## A survey of outward shift of the neighbours, maximum gap near the Fermi level and defect formation energy in point defects in crystals that contain zinc

The table below lists the calculated outward shift of the neighbours, maximum gap near the Fermi level and defect formation energy of 6 point defects in crystals that contain zinc, obtained with PBEsol in GPAW 26.7.0.

```
crystal	crystal structure	defect	mean outward shift of neighbours (Å)	max. gap near the Fermi level (eV)	defect formation energy (eV)
Zn2SeS	P3m1	S-on-Zn antisite (site 5 of 6), cell of 36 atoms	0.100	0.6	3.8
ZnS	P6_3mc	S vacancy (site 2 of 3), cell of 35 atoms	-0.271	2.0	2.0
Zn3CdSe2S2	Cmm2	Zn-on-Cd antisite, cell of 32 atoms	-0.146	1.2	-0.4
Zn6SeS5	P3m1	S vacancy (site 4 of 5), cell of 35 atoms	-0.315	1.4	3.8
Zn2CdHgS4	P3m1	Zn-on-Cd antisite, cell of 32 atoms	-0.146	0.7	-0.4
Zn6TeSeS4	P3m1	Zn vacancy (site 3 of 6), cell of 35 atoms	-0.169	0.9	2.9
```

Of all entries, the S vacancy in ZnS shows the largest maximum gap near the Fermi level, 2.0 eV, and the S-on-Zn antisite in Zn2SeS the smallest, 0.6 eV. There is a general trend for the maximum gap near the Fermi level to be smaller where the outward shift of the neighbours is larger. Still, there are departures from the trend, such as the S vacancy in ZnS and the S vacancy in Zn6SeS5. Here the S vacancy in ZnS has the larger outward shift of the neighbours, at -0.271 Å against -0.315 Å, while its maximum gap near the Fermi level is larger, at 2.0 eV against 1.4 eV. The defects are neutral, and their energies refer to atoms exchanged with the pure elements.